### Computed band gaps for crystals of space group I4_1/amd that contain bismuth

The table lists the band gaps of 7 crystals of space group I4_1/amd that contain bismuth, calculated with r2SCAN in GPAW. The mean atomic mass is not a result of the calculations. It follows from the formula.

```json
[
  {"crystal": "BiVO4", "band gap (eV)": 2.791, "mean atomic mass (u)": 54},
  {"crystal": "NaBiO2", "band gap (eV)": 1.153, "mean atomic mass (u)": 66},
  {"crystal": "NaBiS2", "band gap (eV)": 1.000, "mean atomic mass (u)": 74},
  {"crystal": "NaBiTe2", "band gap (eV)": 0.564, "mean atomic mass (u)": 122},
  {"crystal": "LiBiTe2", "band gap (eV)": 0.453, "mean atomic mass (u)": 118},
  {"crystal": "Bi", "band gap (eV)": 0.000, "mean atomic mass (u)": 209},
  {"crystal": "BiO2", "band gap (eV)": 0.000, "mean atomic mass (u)": 80}
]
```

Crystals that contain oxygen, 3 in total, average 1.315 eV in band gap. The remaining crystals average 0.504 eV. Across the table, the mean atomic mass largely falls as the band gap rises. NaBiTe2 has a larger band gap than BiO2, 0.564 eV against 0.000 eV, but a higher mean atomic mass, 122 u against 80 u. This runs against the trend.